The table below gives the band gap and formation energy for 8 crystals that contain selenium, all of them calculated with PBE in GPAW.

| crystal | band gap (eV) | formation energy (eV/atom) |
|---|---|---|
| GaTlSeS (P4/mmm) | 0.00 | -0.25 |
| CdSn2Se3 (P-3m1) | 0.00 | -0.44 |
| Cd2SnSe3 (I4/mmm) | 0.00 | -0.46 |
| In2SeS2 (C2) | 0.00 | -0.51 |
| Na2Pt4Se3S3 (Cm) | 0.85 | -0.59 |
| Mg4Zn3HgTe6Se2 (Cm) | 1.09 | -0.68 |
| Al2Se3 (Cc) | 2.02 | -0.84 |
| CaAl4PbSe8 (P422) | 2.44 | -1.00 |

On the whole, the band gap falls as the formation energy rises: where the formation energy is higher, the band gap is mostly smaller.